This table holds Fermi velocity and density of states near the Fermi level of 12 crystals of the NiAs type. Each value is a WC result from FLEUR. Before these calculations, all structures had been relaxed with r2SCAN.

| crystal | mean Fermi velocity (×10⁵ m/s) | DOS within 0.2 eV of the Fermi level (states/eV per atom) |
|---|---|---|
| NiSe | 4.085 | 0.65 |
| NiS | 3.315 | 0.67 |
| BP | 10.487 | 0.27 |
| ThSi | 3.622 | 0.86 |
| NiTe | 4.841 | 0.62 |
| FeTe | 2.737 | 1.13 |
| TaN | 4.789 | 0.26 |
| PtSb | 7.425 | 0.48 |
| MoN | 6.800 | 0.48 |
| AlP | 6.170 | 0.16 |
| GeSn | 9.628 | 0.54 |
| TiS | 2.720 | 0.64 |

Fermi velocity and density of states near the Fermi level tend to move in opposite directions. A higher Fermi velocity usually comes with a lower density of states near the Fermi level. The tendency does not always hold. For GeSn, the Fermi velocity is higher than for TaN (9.628 ×10⁵ m/s against 4.789 ×10⁵ m/s), and still its density of states near the Fermi level is higher (0.54 states/eV per atom against 0.26 states/eV per atom). The same break shows for ThSi against TiS. With the higher Fermi velocity, 3.622 ×10⁵ m/s against 2.720 ×10⁵ m/s, ThSi still has a density of states near the Fermi level that is higher, 0.86 states/eV per atom against 0.64 states/eV per atom. Only one element changes in the series NiS 3.315 ×10⁵ m/s, NiSe 4.085 ×10⁵ m/s, NiTe 4.841 ×10⁵ m/s. The Fermi velocity rises at every step down the group.